### Calculated mean nearest-neighbour distance, formation energy and band gap for crystals of space group Pc that contain oxygen

Each row is one of 6 crystals of space group Pc that contain oxygen, and the columns give the mean nearest-neighbour distance, formation energy and band gap. The numbers are calculated, using PBE as implemented in VASP.

| crystal | mean nearest-neighbour distance (Å) | formation energy (eV/atom) | band gap (eV) |
|---|---|---|---|
| LuTaO4 | 1.9681 | -3.2747 | 3.617 |
| HfNbO4 | 2.0740 | -3.0026 | 0.000 |
| ZrWO4 | 2.0604 | -2.4759 | 0.000 |
| VWO4 | 2.0046 | -2.0238 | 0.000 |
| MgZn3O4 | 1.9930 | -1.7379 | 1.173 |
| WMoO4 | 2.0423 | -1.6384 | 0.000 |

The band gap and the mean nearest-neighbour distance mostly pull in opposite directions here. Where the band gap is larger, the mean nearest-neighbour distance is usually smaller. The mean nearest-neighbour distance is largest for HfNbO4 (2.0740 Å) and smallest for LuTaO4 (1.9681 Å).